Computed lattice parameter a and net spin moment per atom, crystals of space group R-3m that contain molybdenum

For 7 crystals of space group R-3m that contain molybdenum, the lattice parameter a and net spin moment per atom below were calculated with PBE+U in VASP. The mean atomic mass needs no calculation of the crystal. The formula gives it.

```
crystal      a (Å)  net moment per atom (μB)  mean atomic mass (u)
Eu2Ni15Mo2    8.44                      0.53                    72
Rb2CrMo3O12   7.31                      0.11                    39
Fe3Cu3MoO8    6.64                      0.86                    39
Co3Cu2MoO8    6.01                      0.50                    38
Ba4CrMo2O12   5.72                      0.10                    52
Ca2MnMoO6     5.57                      0.00                    33
BaCr2Mo2O11   5.55                      0.00                    38
```

The lattice parameter a ranges from 5.55 Å for BaCr2Mo2O11 to 8.44 Å for Eu2Ni15Mo2. As a tendency, the net spin moment per atom is larger where the lattice parameter a is larger. Compare Eu2Ni15Mo2 and Fe3Cu3MoO8: Eu2Ni15Mo2 has the larger lattice parameter a (8.44 Å, 6.64 Å), but the smaller net spin moment per atom (0.53 μB, 0.86 μB).